Calculations with r2SCAN in VASP 6.6.1 were carried out for 6 crystals that contain oxygen, and the resulting minimum optical phonon frequency and band gap are collected in the table.

| crystal | min. optical phonon at Γ (cm⁻¹) | band gap (eV) |
|---|---|---|
| LaTiO3 (cubic perovskite) | 73.9 | 0.0 |
| Cs2O (R-3m) | 52.1 | 1.3 |
| SiO2 (P4_12_12) | 50.9 | 6.3 |
| NbPbAsO6 (P312) | −43.3 | 1.6 |
| Ga2O3 (P-3m1) | −78.9 | 3.0 |
| P2SeO2 (I4/mmm) | −452.4 | 0.0 |

The values of minimum optical phonon frequency show no clear dependence on band gap here.

Any phonon frequency shown with a minus sign is imaginary. Its presence means that the structure cannot be regarded as stable in this form.